Below are 9 crystals of space group P-3m1 with their effective hole mass and formation energy. Each value was computed in CP2K 2026.2 at the PBE+D3(BJ) level.

| crystal | hole mass (mₑ) | formation energy (eV/atom) |
|---|---|---|
| Ca6SeSO4 | 0.58 | -2.64 |
| Cs5RbI6 | 1.30 | -1.85 |
| RbAgBr2 | 1.15 | -1.17 |
| RbAgI2 | 0.84 | -1.06 |
| BaAg2S2 | 0.34 | -0.95 |
| Al4SeS3 | 0.57 | -0.87 |
| CaMg2Bi2 | 0.10 | -0.56 |
| Sn5Se2S8 | 0.57 | -0.45 |
| Ga2TeSe | 0.17 | -0.42 |

In most cases, where the effective hole mass is larger, the formation energy is lower. The trend fails for RbAgBr2 against Ca6SeSO4. Effective hole mass: 1.15 mₑ and 0.58 mₑ. Formation energy: -1.17 eV/atom and -2.64 eV/atom. The formation energy of RbAgBr2 is higher despite the larger effective hole mass. Top of the range in effective hole mass: Cs5RbI6, 1.30 mₑ. Bottom: CaMg2Bi2, 0.10 mₑ.